We calculate band gaps for 12 crystals of space group Pm that contain sulfur with PBEsol, running GPAW 26.7.0, and list the results below. Before these calculations, another method, PBE, relaxes the crystal structures. The mean atomic mass follows from the formula of each crystal and is no output of the calculations.

| crystal | mean atomic mass (u) | band gap (eV) |
|---|---|---|
| KNaH2S2 | 21.37 | 2.756 |
| Mg2Zn2SeS3 | 44.32 | 1.827 |
| Mg4Te2SeS | 57.93 | 1.449 |
| GaInTeS | 86.05 | 0.926 |
| Zn3CdSe2S2 | 66.33 | 0.726 |
| Zn6Be4Te6SeS3 | 68.45 | 0.452 |
| TaSbS5 | 66.14 | 0.235 |
| ZrMoS5 | 49.64 | 0.000 |
| Hg4Te2SeS | 146.07 | 0.000 |
| GaAuTeS | 106.59 | 0.000 |
| Zn3Hg2TeSe2S2 | 94.70 | 0.000 |
| Zn2Hg2SeS3 | 88.39 | 0.000 |

The table shows the band gap mostly running against the mean atomic mass: higher mean atomic mass, smaller band gap. GaInTeS and ZrMoS5 do not fit the tendency. With the higher mean atomic mass (86.05 u against 49.64 u), GaInTeS still has the larger band gap (0.926 eV against 0.000 eV). Averaged over the 3 crystals that contain mercury, the band gap is 0.000 eV, against 0.930 eV for the rest.